# Computed Fermi velocity and density of states near the Fermi level, crystals of space group P3m1

For 10 crystals of space group P3m1 I calculated the Fermi velocity and density of states near the Fermi level with SCAN, using VASP. The results are in the table. I did not relax the structures with the method used for these numbers. They were relaxed with PBE first. The mean atomic mass column comes straight from the formula, not from the calculations.

<table>
<tr><th>crystal</th><th>mean Fermi velocity (×10⁵ m/s)</th><th>DOS within 0.2 eV of the Fermi level (states/eV per atom)</th><th>mean atomic mass (u)</th></tr>
<tr><td>In2CuSn</td><td>9.168</td><td>0.4</td><td>103.0</td></tr>
<tr><td>Hg2SbBr</td><td>6.739</td><td>0.3</td><td>150.7</td></tr>
<tr><td>NiRhBiAs</td><td>5.298</td><td>0.6</td><td>111.4</td></tr>
<tr><td>TaCoRe</td><td>4.455</td><td>0.7</td><td>142.0</td></tr>
<tr><td>ZnGeAsN</td><td>4.263</td><td>0.5</td><td>56.7</td></tr>
<tr><td>ZnSiSb2</td><td>3.920</td><td>0.3</td><td>84.2</td></tr>
<tr><td>Fe2NiPt</td><td>3.277</td><td>0.9</td><td>91.4</td></tr>
<tr><td>MnFe2Ni</td><td>2.747</td><td>0.9</td><td>56.3</td></tr>
<tr><td>MnFe2Co</td><td>2.505</td><td>1.0</td><td>56.4</td></tr>
<tr><td>Co2NCl</td><td>1.602</td><td>0.9</td><td>41.8</td></tr>
</table>

Mean density of states near the Fermi level: 0.9 states/eV per atom for the 3 crystals that contain iron, 0.5 states/eV per atom for the others. On the whole, the density of states near the Fermi level is lower where the Fermi velocity is higher. NiRhBiAs and ZnSiSb2 go against this. NiRhBiAs has the higher Fermi velocity of the two, 5.298 ×10⁵ m/s compared with 3.920 ×10⁵ m/s, but its density of states near the Fermi level, 0.6 states/eV per atom, is higher than the 0.3 states/eV per atom of ZnSiSb2.